## Density, mean nearest-neighbour distance and formation energy across a set of crystals of space group P3m1

Using PBE in GPAW, density, mean nearest-neighbour distance and formation energy were calculated for 12 crystals of space group P3m1, and the table gives the results. Mean atomic masses are taken from the formula and are not results of the calculations.

| crystal | density (g/cm³) | mean atomic mass (u) | mean nearest-neighbour distance (Å) | formation energy (eV/atom) |
|---|---|---|---|---|
| Si2PbC3 | 6.37 | 49.9 | 1.94 | 0.535 |
| Si2GeSnC2 | 4.74 | 45.3 | 2.01 | 0.408 |
| In2CS | 5.30 | 68.4 | 2.30 | 0.230 |
| ZrGe3Sn4 | 5.20 | 98.0 | 2.69 | 0.201 |
| Ge3Sn7Pb2 | 5.90 | 121.9 | 2.76 | 0.086 |
| Nb3W2Mo | 12.19 | 123.7 | 2.78 | -0.062 |
| TiNbSi | 5.38 | 56.3 | 2.54 | -0.092 |
| Al5InP6 | 2.77 | 36.3 | 2.40 | -0.551 |
| TaNb3SiC3 | 8.64 | 65.5 | 2.27 | -0.622 |
| Al2PN | 2.68 | 24.7 | 2.04 | -0.655 |
| Na2AuBr2Cl | 4.74 | 73.0 | 2.87 | -1.070 |
| MgHgO2 | 7.10 | 64.2 | 2.06 | -1.360 |

The formation energy is highest for Si2PbC3 (0.535 eV/atom) and lowest for MgHgO2 (-1.360 eV/atom). The formation energy does not follow the mean nearest-neighbour distance in any clear way across these crystals. Si2GeSnC2 and Al2PN have nearly the same mean nearest-neighbour distance, 2.01 Å and 2.04 Å, yet clearly different values of formation energy: 0.408 eV/atom and -0.655 eV/atom.